For this exercise we took 6 films that contain molybdenum and calculated their net spin moment per atom, work function and density of states near the Fermi level with r2SCAN, using VASP. The results are in the table. All structures had been relaxed with PBE before we ran the calculations described here.

```
crystal,crystal structure,film,net moment per atom (μB),work function (eV),DOS within 0.2 eV of the Fermi level (states/eV per atom)
MoGeO4(010),Cmmm,13.4 Å,0.247,5.370,0.2
CoMoSi(110),half-Heusler,5.9 Å,0.000,4.777,0.5
Cs2Mo(001),Pnma,12.6 Å,1.956,1.842,0.7
NiMoSi(110),half-Heusler,9.9 Å,0.382,4.928,0.8
FeMo(110),–,"9 Å, Fe at the surface",1.412,4.265,0.9
MnNi2Mo(001),–,"11 Å, Mn at the surface",1.234,3.878,1.0
```

When we sorted the crystals by net spin moment per atom, the work function mostly went the other way: where the net spin moment per atom was larger, the work function was usually smaller. The trend breaks for MoGeO4(010) and CoMoSi(110). Although the net spin moment per atom of MoGeO4(010) is larger (0.247 μB, compared with 0.000 μB for CoMoSi(110)), the work function of MoGeO4(010) is larger (5.370 eV, compared with 4.777 eV). The largest net spin moment per atom in the table belonged to Cs2Mo(001), with 1.956 μB, and the smallest to CoMoSi(110), with 0.000 μB.